## Band gap and electron affinity across films with (110) faces

The table below lists the band gap and electron affinity of 15 films with (110) faces, calculated with LDA in CP2K. Each crystal structure had first been relaxed with PBE, and these calculations build on that.

| crystal | crystal structure | film | band gap (eV) | electron affinity (eV) |
|---|---|---|---|---|
| InSb(110) | zinc blende | 9.4 Å | 0.649 | 4.1 |
| BAs(110) | zinc blende | 20.4 Å | 0.359 | 4.9 |
| Cs2HgO2(110) | I4/mmm | 9.6 Å | 1.939 | 1.9 |
| GaCuSe2(110) | I-42d | 6.0 Å | 0.760 | 4.7 |
| CsRbGeF6(110) | F-43m | 6.4 Å | 5.874 | 2.4 |
| K2NaCl3(110) | I4/mmm | 6.2 Å | 4.627 | 1.9 |
| ZnO(110) | zinc blende | 9.8 Å | 1.106 | 5.3 |
| LaOF(110) | half-Heusler | 10.2 Å | 3.873 | 1.2 |
| MgZnTe2(110) | Pmc2_1 | 3.9 Å | 2.422 | 3.4 |
| Pb2SeS(110) | P4mm | 18.4 Å | 0.888 | 4.0 |
| Na4H3F(110) | P4/mmm | 4.8 Å | 3.158 | 1.4 |
| BN(110) | zinc blende | 9.0 Å | 2.182 | 4.8 |
| SiGe(110) | zinc blende | 9.9 Å, H-capped | 1.124 | 3.2 |
| SiC(110) | zinc blende | 6.2 Å, H-capped | 2.505 | 2.6 |
| GaAs(110) | zinc blende | 18.3 Å | 0.492 | 4.4 |

The electron affinity mostly falls as the band gap rises. It does not hold for ZnO(110) and GaAs(110). Here the crystal with the larger band gap, ZnO(110) (1.106 eV against 0.492 eV), is also the one whose electron affinity is larger (5.3 eV against 4.4 eV). ZnO(110) and SiGe(110) have nearly the same band gap (1.106 eV and 1.124 eV) but clearly different electron affinities (5.3 eV and 3.2 eV). The largest band gap belongs to CsRbGeF6(110), and the smallest to BAs(110).